For each of 12 point defects in crystals that contain oxygen, the table gives the change in volume per atom, distance to the site's neighbours and density of states near the Fermi level, computed with r2SCAN using the unnamed code.

```
crystal     crystal structure                      defect  change in volume (%)  mean distance to neighbours (Å)  DOS within 0.4 eV of the Fermi level (states/eV per atom)
CaIrO3                   Cmcm   N-doped, cell of 30 atoms                   0.2                             1.91                                                      0.299
IrO2                   rutile                     3.12% C                   0.4                             1.92                                                      0.461
RuO3                   P6_322   S-doped, cell of 24 atoms                   4.5                             1.96                                                      0.484
NaTiO2                    R3m  Zr-doped, cell of 28 atoms                   3.1                             2.11                                                      0.384
Nb4O5                P4_2/nmc   N-doped, cell of 36 atoms                  −0.2                             2.13                                                      0.327
Sr2RuO4                I4/mmm                    12.5% Cl                  11.5                             2.32                                                      0.398
Ti4O5                    I4/m  Pb-doped, cell of 36 atoms                   5.4                             2.41                                                      0.450
VO2                  P4_2/mnm  Br-doped, cell of 24 atoms                  12.6                             2.50                                                      0.213
ZnCdO2                   R-3m                    7.14% Cl                   6.1                             2.57                                                      0.040
Ba6NO3F2                 C2/m  La-doped, cell of 36 atoms                  −1.3                             2.58                                                      0.231
Sr3NbAl2O9              P-3m1                    16.7% La                   0.0                             2.72                                                      0.283
Ba2ZrRuO6              P4/mmm  Sr-doped, cell of 40 atoms                  −0.6                             2.87                                                      0.200
```

S-doped RuO3 has the highest density of states near the Fermi level in the table, 0.484 states/eV per atom, and ZnCdO2 with 7.14% Cl the lowest density of states near the Fermi level, 0.040 states/eV per atom. Where the distance to the site's neighbours is larger, the density of states near the Fermi level is usually lower. The comparison of Pb-doped Ti4O5 with N-doped CaIrO3 goes against the trend. With 2.41 Å to 1.91 Å, Pb-doped Ti4O5 has the larger distance to the site's neighbours, but with 0.450 states/eV per atom to 0.299 states/eV per atom, its density of states near the Fermi level is the higher of the two. Another pair that goes against the trend is Sr3NbAl2O9 with 16.7% La and Br-doped VO2. Although Sr3NbAl2O9 with 16.7% La has a larger distance to the site's neighbours (2.72 Å, against 2.50 Å for Br-doped VO2), its density of states near the Fermi level is higher: 0.283 states/eV per atom as opposed to 0.213 states/eV per atom. The distance to the site's neighbours of ZnCdO2 with 7.14% Cl (2.57 Å) is close to that of La-doped Ba6NO3F2 (2.58 Å), but the density of states near the Fermi level is not: 0.040 states/eV per atom for ZnCdO2 with 7.14% Cl, 0.231 states/eV per atom for La-doped Ba6NO3F2.